## Table: densities of states near the Fermi level of crystals of space group P6_3/mmc that contain germanium

For 10 crystals of space group P6_3/mmc that contain germanium, the densities of states near the Fermi level were calculated with r2SCAN in VASP 6.6.1. The results are given below. Before the present calculations, each structure was relaxed with PBEsol. No calculation is needed for the mean atomic mass, which is fixed by the formula.

```
crystal  DOS within 0.2 eV of the Fermi level (states/eV per atom)  mean atomic mass (u)
MnFeGe                                                        1.15                  61.1
GaGeN2                                                        0.34                  42.6
MnCoGe                                                        0.55                  62.2
Mn3Ge                                                         0.79                  59.4
VCoGe                                                         0.99                  60.8
CoNiGe                                                        0.76                  63.4
LaCrGe3                                                       0.42                  81.8
Ge                                                            0.42                  72.6
Ca2Ge                                                         0.06                  50.9
Ni2Ge                                                         0.57                  63.3
```

The data give no clear connection between density of states near the Fermi level and mean atomic mass.